**Computed values of work function and density of states near the Fermi level across films that contain silicon**

This section reports calculated work function and density of states near the Fermi level for 13 films that contain silicon. All values were obtained with LDA as implemented in CP2K. The geometries were taken from an earlier relaxation carried out with PBEsol.

| crystal | crystal structure | film | work function (eV) | DOS within 0.2 eV of the Fermi level (states/eV per atom) |
|---|---|---|---|---|
| LaCoSi(100) | P4/nmm | 8.0 Å | 3.24 | 0.573 |
| TiSiGe(100) | Fdd2 | 6.1 Å | 4.12 | 0.771 |
| Si9C(100) | Imm2 | 5.5 Å | 4.48 | 0.229 |
| LaMn2Si2(101) | I4/mmm | 7.4 Å | 4.61 | 0.823 |
| Si3GeC2(100) | I-4m2 | 6.5 Å | 4.64 | 0.196 |
| Ni2SiGe(100) | P2_1 | 9.2 Å | 4.66 | 0.383 |
| MoSi2(001) | I4/mmm | 11.7 Å | 4.67 | 0.347 |
| V3Si4As2(001) | C222 | 6.4 Å | 4.70 | 0.860 |
| Si5Ge4C(11-20) | R3m | 5.6 Å | 4.71 | 0.323 |
| Si3C(11-20) | R3m | 8.2 Å | 4.80 | 0.288 |
| Si4GeC(010) | Cm | 5.4 Å | 5.10 | 0.553 |
| CoNiSi2(110) | Pmm2 | 4.3 Å | 5.12 | 0.789 |
| CoSi2(111) | fluorite | 12.3 Å | 5.17 | 0.518 |

For the crystals listed, the work function gives no reliable indication of the density of states near the Fermi level. No crystal in the table exceeds the work function of CoSi2(111), which is 5.17 eV, and none falls below that of LaCoSi(100), which is 3.24 eV. Si3GeC2(100) and V3Si4As2(001) have nearly the same work function (4.64 eV and 4.70 eV), yet their densities of states near the Fermi level differ clearly, at 0.196 states/eV per atom and 0.860 states/eV per atom.